**Calculated electronic permittivity, volume per atom and static permittivity of crystals that contain aluminium**

The table lists the electronic permittivity, volume per atom and static permittivity of 10 crystals that contain aluminium, as calculated with r2SCAN+D3(BJ) in the unnamed plane-wave code.

| crystal | structure | electronic relative permittivity | volume per atom (Å³) | static relative permittivity |
|---|---|---|---|---|
| AlSbO3 | R3m | 4.73 | 11.245 | 16.4 |
| AlP | wurtzite | 7.37 | 20.308 | 9.5 |
| Zn2AlAgSe4 | I-42m | 6.34 | 23.272 | 9.0 |
| ScAlCuAgS4 | I-4 | 6.42 | 20.606 | 9.1 |
| AlAgSe2 | P3m1 | 8.18 | 20.993 | 19.0 |
| AlAgO2 | P6_3/mmc | 5.32 | 10.879 | 10.0 |
| LuYAl2O6 | Imm2 | 3.92 | 9.921 | 24.6 |
| AlAs | zinc blende | 8.20 | 22.597 | 10.1 |
| AlGaInN3 | Cc | 5.46 | 12.123 | 10.2 |
| Al3Ga2InN6 | P31m | 4.97 | 11.409 | 9.2 |

A tendency can be seen for the electronic permittivity to be higher in crystals whose volume per atom is larger. This does not hold for every pair. Zn2AlAgSe4 has a larger volume per atom than AlP (23.272 Å³ against 20.308 Å³), but a lower electronic permittivity (6.34 against 7.37). Among the listed crystals, the volume per atom is largest for Zn2AlAgSe4, at 23.272 Å³, and smallest for LuYAl2O6, at 9.921 Å³. ScAlCuAgS4 and AlAgSe2 have nearly the same volume per atom (20.606 Å³ and 20.993 Å³) but clearly different electronic permittivity values (6.42 and 8.18). Among the listed crystals, 3 contain oxygen. Their mean volume per atom is 10.682 Å³, against 18.758 Å³ for the others.